The substitution energy and change in volume per atom of zinc-doped crystals

For 16 zinc-doped crystals, the substitution energy and change in volume per atom come from calculations with r2SCAN in VASP 6.6.1. The table collects them.

```
crystal       crystal structure                      defect  substitution energy (eV)  change in volume (%)
GaB5As3P3                  P3m1  Zn-doped, cell of 36 atoms                      0.45                  2.75
GaB2As3                    P3m1  Zn-doped, cell of 48 atoms                     -0.27                  1.69
ScAl2GaO6                    R3  Zn-doped, cell of 40 atoms                      6.11                  1.57
AlB2                     P6/mmm  Zn-doped, cell of 24 atoms                      0.77                  0.67
Cu                          fcc  Zn-doped, cell of 27 atoms                     -0.18                  0.64
LiNbO3                      R3c  Zn-doped, cell of 40 atoms                     10.98                  0.51
Rh                          fcc  Zn-doped, cell of 27 atoms                     -0.39                 -0.02
Ti2AlN                 P6_3/mmc  Zn-doped, cell of 32 atoms                      0.62                 -0.02
NbAlRu2                 Heusler  Zn-doped, cell of 32 atoms                      1.54                 -0.02
Al2Ru                      Fddd  Zn-doped, cell of 24 atoms                      1.26                 -0.08
Al5Co2                 P6_3/mmc  Zn-doped, cell of 28 atoms                      0.60                 -0.21
Sc2Al                  P6_3/mmc  Zn-doped, cell of 36 atoms                      0.27                 -0.23
Ag                          hcp  Zn-doped, cell of 36 atoms                     -0.17                 -0.52
Al2In3Sb3As2                R3m  Zn-doped, cell of 30 atoms                      0.34                 -0.99
GaIn5N6                    P31m  Zn-doped, cell of 36 atoms                      1.62                 -1.23
In                       I4/mmm  Zn-doped, cell of 27 atoms                      0.49                 -1.38
```

The data give no clear trend between the change in volume per atom and the substitution energy. The substitution energy ranges from -0.39 eV for Zn-doped Rh to 10.98 eV for Zn-doped LiNbO3. The defects are neutral. Their energies are for atoms exchanged with the pure elements.